Minimum optical phonon frequency and lattice parameter c of crystals of space group I-42d that contain selenium

Below are minimum optical phonon frequency and lattice parameter c of 6 crystals of space group I-42d that contain selenium. All values were calculated with r2SCAN+D4 using the unnamed code.

| crystal | min. optical phonon at Γ (cm⁻¹) | c (Å) |
|---|---|---|
| LiAlSe2 | 81.31 | 10.737 |
| LiGaSe2 | 75.42 | 10.797 |
| GaCuSe2 | 64.60 | 11.051 |
| LiInSe2 | 64.20 | 11.702 |
| InCuSe2 | 56.52 | 11.625 |
| InAgSe2 | 21.47 | 11.821 |

A larger lattice parameter c tends to go with a lower minimum optical phonon frequency in this set. Compare LiInSe2 with InCuSe2: lattice parameter c 11.702 Å and 11.625 Å, minimum optical phonon frequency 64.20 cm⁻¹ and 56.52 cm⁻¹. Here the larger lattice parameter c comes with the higher minimum optical phonon frequency. Going down the group gives a lattice parameter c that grows at each step: LiAlSe2 10.737 Å, LiGaSe2 10.797 Å, LiInSe2 11.702 Å.